The table below lists the change in volume per atom, maximum gap near the Fermi level and distance to the site's neighbours of 9 point defects in crystals that contain phosphorus, all calculated with r2SCAN in the unnamed code.

| crystal | crystal structure | defect | change in volume (%) | max. gap near the Fermi level (eV) | mean distance to neighbours (Å) |
|---|---|---|---|---|---|
| Ga4In2As3P3 | P1 | Si-doped, cell of 36 atoms | −0.94 | 0.837 | 2.37 |
| Ga3As2P | I-4m2 | Si-doped, cell of 30 atoms | −0.20 | 1.393 | 2.38 |
| GaP | zinc blende | 6.25% Ge | 0.30 | 1.450 | 2.39 |
| InHgPSe | R3m | 25% Ga | −3.07 | 0.232 | 2.44 |
| Al4CdP4Se | R3m | S-doped, cell of 40 atoms | −0.63 | 1.957 | 2.48 |
| MgSiP2 | I-42d | Ag-doped, cell of 40 atoms | −0.49 | 1.169 | 2.51 |
| Ga3InP4 | Amm2 | Te-doped, cell of 32 atoms | 3.14 | 1.442 | 2.72 |
| AlGaIn2As2P2 | Fmm2 | Pb-doped, cell of 32 atoms | 2.90 | 0.458 | 2.73 |
| BaCd2P2 | P-3m1 | Sn-doped, cell of 30 atoms | 2.22 | 0.618 | 2.83 |

The maximum gap near the Fermi level ranges from 0.232 eV for InHgPSe with 25% Ga to 1.957 eV for S-doped Al4CdP4Se. Between the distance to the site's neighbours and the maximum gap near the Fermi level there is no clear relation in this table. If we separate the 4 crystals that contain indium from the others, their mean maximum gap near the Fermi level is 0.742 eV against 1.317 eV.